**Calculated lattice parameter a, elastic constant C44 and bulk modulus for crystals of space group F-43m that contain oxygen**

The table below lists the lattice parameter a, elastic constant C44 and bulk modulus of 17 crystals of space group F-43m that contain oxygen, all calculated with MACE-MPA-0 in MACE.

| crystal | a (Å) | C44 (GPa) | bulk modulus (GPa) |
|---|---|---|---|
| ZnAl4CdO8 | 8.32 | 110.8 | 175 |
| MgAl4HgO8 | 8.40 | 97.1 | 170 |
| BaSrZrGeO6 | 8.10 | 95.9 | 153 |
| ZnGa4CdO8 | 8.60 | 87.6 | 158 |
| MgSc4ZnO8 | 8.82 | 86.2 | 149 |
| SrNbCrPbO6 | 8.06 | 81.2 | 162 |
| BaNaNbSnO6 | 8.19 | 77.7 | 146 |
| Ga4CdCuO8 | 8.61 | 70.6 | 146 |
| MgIn4CdO8 | 9.19 | 64.4 | 125 |
| ZnIn4CdO8 | 9.19 | 61.5 | 130 |
| MgCr4O8 | 8.36 | 46.0 | 108 |
| TiSiO4 | 7.94 | 36.9 | 105 |
| TiCO4 | 7.34 | 34.9 | 131 |
| RbLiTi4O8 | 8.88 | 33.9 | 135 |
| LiTi4TlO8 | 8.82 | 26.2 | 116 |
| BaSO4 | 7.38 | 25.0 | 49 |
| RbIO4 | 8.42 | 7.3 | 12 |

Next, compare elastic constant C44 and bulk modulus. In this table, a higher elastic constant C44 usually goes along with a higher bulk modulus. Not every pair follows it. Compare MgIn4CdO8 and RbLiTi4O8: the elastic constant C44 of MgIn4CdO8 is 64.4 GPa, that of RbLiTi4O8 is 33.9 GPa, but for the bulk modulus we find 125 GPa for MgIn4CdO8 and 135 GPa for RbLiTi4O8, so the bulk modulus of MgIn4CdO8 is lower. A quick scan shows that the bulk modulus ranges from 12 GPa for RbIO4 up to 175 GPa for ZnAl4CdO8. Consider the series ZnAl4CdO8 175 GPa, ZnGa4CdO8 158 GPa, ZnIn4CdO8 130 GPa. From one crystal to the next, a single element is replaced by the one below it in the same group, and each time the bulk modulus decreases.